### Calculated lattice parameter b and mean nearest-neighbour distance of crystals of space group P2/m that contain nitrogen

Calculated values of lattice parameter b and mean nearest-neighbour distance are tabulated for 10 crystals of space group P2/m that contain nitrogen. The method is PBE and the program CP2K 2026.2.

| crystal | b (Å) | mean nearest-neighbour distance (Å) |
|---|---|---|
| YSc2InN4 | 3.3154 | 2.2998 |
| YSc2GaN4 | 3.2324 | 2.2376 |
| YSc2AlN4 | 3.2101 | 2.2313 |
| ZrHfNb2N4 | 3.1784 | 2.2272 |
| Hf2TiN2 | 3.1547 | 2.1940 |
| HfNb2VN4 | 3.1005 | 2.1678 |
| TiTa2NbN4 | 3.0926 | 2.1678 |
| HfTi2N3 | 3.0881 | 2.1581 |
| Nb2PNO | 2.8547 | 2.1833 |
| V2PNO | 2.5718 | 2.0451 |

On the whole, the lattice parameter b is larger where the mean nearest-neighbour distance is larger. Nb2PNO and HfNb2VN4 go against this: Nb2PNO has the larger mean nearest-neighbour distance (2.1833 Å against 2.1678 Å), yet its lattice parameter b is smaller (2.8547 Å against 3.1005 Å). Averaged over the 3 crystals that contain yttrium, the lattice parameter b is 3.2526 Å, against 3.0058 Å for the rest. YSc2InN4 has the largest lattice parameter b in the table (3.3154 Å) and V2PNO the smallest (2.5718 Å).